Films that contain germanium: density of states near the Fermi level and work function

Below are 12 films that contain germanium with their density of states near the Fermi level and work function, each calculated with r2SCAN+SOC using the unnamed code. Crystal structures come from a prior relaxation with PBEsol.

```
crystal                crystal structure                     film  DOS within 0.2 eV of the Fermi level (states/eV per atom)  work function (eV)
W2Si3Ge(010)                        Cmmm                    4.0 Å                                                       0.89                 4.5
Ta7Ge2C5(11-20)                        –  11 Å, Ge at the surface                                                       0.67                 4.9
ZrPtGe2(010)                      Pmn2_1                    6.2 Å                                                       0.53                 3.9
ThCuAgGe2(100)                         –   8 Å, Ag at the surface                                                       0.50                 4.4
ThCu2Ge2(100)                          –   8 Å, Cu at the surface                                                       0.47                 4.1
La3Sc2Pt10Si5Ge5(010)                  –  11 Å, Sc at the surface                                                       0.46                 4.6
RhGe(001)                           Pnma                   12.9 Å                                                       0.42                 4.7
Pt2SiGe(100)                           –   7 Å, Ge at the surface                                                       0.39                 4.9
TiPt4Si2Ge(100)                        –   7 Å, Ti at the surface                                                       0.38                 4.3
W3Si4Ge2(100)                       C2/m                    6.0 Å                                                       0.36                 5.0
GePb2C(11-20)                        R3m                    6.1 Å                                                       0.34                 3.4
Ge2SnPb2C(100)                     I-4m2                    6.2 Å                                                       0.29                 4.3
```

The work function does not follow the density of states near the Fermi level in any clear way here. The work function ranges from 3.4 eV for GePb2C(11-20) to 5.0 eV for W3Si4Ge2(100).